Using SIESTA with LDA, we calculated the mean nearest-neighbour distance and ionisation energy of 11 single layers. The table summarises these values.

| crystal | mean nearest-neighbour distance (Å) | ionisation energy (eV) |
|---|---|---|
| HgCl2 | 2.65 | 7.570 |
| PtSn2S6 | 2.46 | 6.465 |
| Sn4Se5S3 | 2.64 | 6.302 |
| Sn3Se5S | 2.66 | 6.278 |
| NiRuCl6 | 2.26 | 6.250 |
| GaIn2Se3 | 2.51 | 6.071 |
| Al4Te2SeS | 2.46 | 5.688 |
| W2MoSe6 | 2.53 | 5.522 |
| VReSe4 | 2.47 | 5.436 |
| WTeSe | 2.60 | 5.214 |
| W2MoTe6 | 2.72 | 4.983 |

The ionisation energy does not follow the mean nearest-neighbour distance in any clear way across this table. The mean ionisation energy is 5.240 eV among the 3 crystals that contain tungsten and 6.258 eV among the rest.